### Table of maximum gap near the Fermi level and defect formation energy across hydrogen interstitials in crystals that contain carbon

The following table gives calculated maximum gap near the Fermi level and defect formation energy for 10 hydrogen interstitials in crystals that contain carbon. The calculations used PBEsol and were carried out in Quantum ESPRESSO 7.5.

| crystal | crystal structure | defect | max. gap near the Fermi level (eV) | defect formation energy (eV) |
|---|---|---|---|---|
| SiC | P6_3mc | H interstitial, cell of 33 atoms | 1.258 | 2.55 |
| MgH4C4O4 | C2 | H interstitial, cell of 27 atoms | 3.707 | 2.15 |
| SiSnC2 | P3m1 | H interstitial, cell of 33 atoms | 1.025 | 1.99 |
| Si5SnC6 | P3m1 | H interstitial, cell of 49 atoms | 1.038 | 1.89 |
| LiC | Immm | H interstitial, −1.2% biaxial strain in the (001) plane, cell of 33 atoms | 2.167 | 1.11 |
| ScAlCO | P6_3mc | H interstitial, cell of 33 atoms | 0.924 | 0.89 |
| HfSiC2 | R3m | H interstitial, cell of 29 atoms | 1.169 | 0.58 |
| Mg3TeC | Pm-3m | H interstitial, cell of 36 atoms | 0.732 | 0.55 |
| Ga2CS | R3m | H interstitial, cell of 29 atoms | 0.940 | 0.54 |
| ScAlTeC | R3m | H interstitial, cell of 29 atoms | 0.453 | -0.45 |

The maximum gap near the Fermi level spans a range from 0.453 eV for the H interstitial in ScAlTeC up to 3.707 eV for the H interstitial in MgH4C4O4. In most rows, a higher defect formation energy is paired with a larger maximum gap near the Fermi level. Treat this as a tendency, not a rule. When the H interstitial in SiSnC2 and the H interstitial in LiC are compared, the tendency is reversed: the H interstitial in SiSnC2 has the higher defect formation energy, 1.99 eV against 1.11 eV, yet its maximum gap near the Fermi level is smaller, 1.025 eV against 2.167 eV. The defects are neutral, and their energies are for atoms exchanged with the pure elements.